### Table of density of states near the Fermi level and work function for films that contain nickel

We calculate the density of states near the Fermi level and work function of 8 films that contain nickel with LDA, using CP2K, and collect the results in the table below. A separate r2SCAN relaxation fixed the crystal structures before this step.

| crystal | crystal structure | film | DOS within 0.2 eV of the Fermi level (states/eV per atom) | work function (eV) |
|---|---|---|---|---|
| Co2NiSi6(100) | I4/mmm | 3.8 Å | 0.48 | 4.893 |
| Ni2Cu7(10-10) | P-31m | 15.0 Å | 0.56 | 4.738 |
| NiSb2(010) | Pnnm | 6.3 Å | 0.88 | 4.486 |
| NiCuSb2(11-20) | P-3m1 | 4.0 Å | 0.54 | 4.419 |
| NiSi(001) | Pnma | 5.5 Å | 0.59 | 4.369 |
| YAl3Ni(010) | Pnma | 8.0 Å | 0.59 | 4.194 |
| Zr2Ni(101) | I4/mcm | 6.0 Å | 1.26 | 3.825 |
| CaNiGe(100) | P4/nmm | 12.4 Å | 0.71 | 3.318 |

The work function is largest for Co2NiSi6(100), at 4.893 eV, and smallest for CaNiGe(100), at 3.318 eV. Sort the table by density of states near the Fermi level, and the work function mostly decreases along it. Compare NiSb2(010) and YAl3Ni(010): the density of states near the Fermi level is 0.88 states/eV per atom for NiSb2(010) and 0.59 states/eV per atom for YAl3Ni(010), while the work function is 4.486 eV and 4.194 eV. So NiSb2(010) has the higher density of states near the Fermi level but a larger work function.